Crystals of space group Imm2: calculated density, maximum zone-centre phonon frequency without LO shift and lattice parameter a

The density, maximum zone-centre phonon frequency without LO shift and lattice parameter a of 8 crystals of space group Imm2 are tabulated below. I obtained them from calculations with Tersoff, carried out in LAMMPS.

```
crystal  density (g/cm³)  max. phonon at Γ, no LO shift (cm⁻¹)   a (Å)
SiGe5              4.886                                 427.1  3.9733
SiGe2              4.419                                 443.0  3.9463
Si2Ge              3.420                                 514.1  3.8942
Si7Ge3             3.314                                 524.7  3.8937
Si3Ge              3.155                                 523.3  3.8819
Si5Ge              2.885                                 530.9  3.8684
Si9Ge              2.665                                 532.2  3.8575
Si9C               2.495                                 820.5  3.5983
```

The order by density matches the order by lattice parameter a without a single exception. SiGe5 has the largest lattice parameter a in the table, at 3.9733 Å, and Si9C the smallest lattice parameter a, at 3.5983 Å.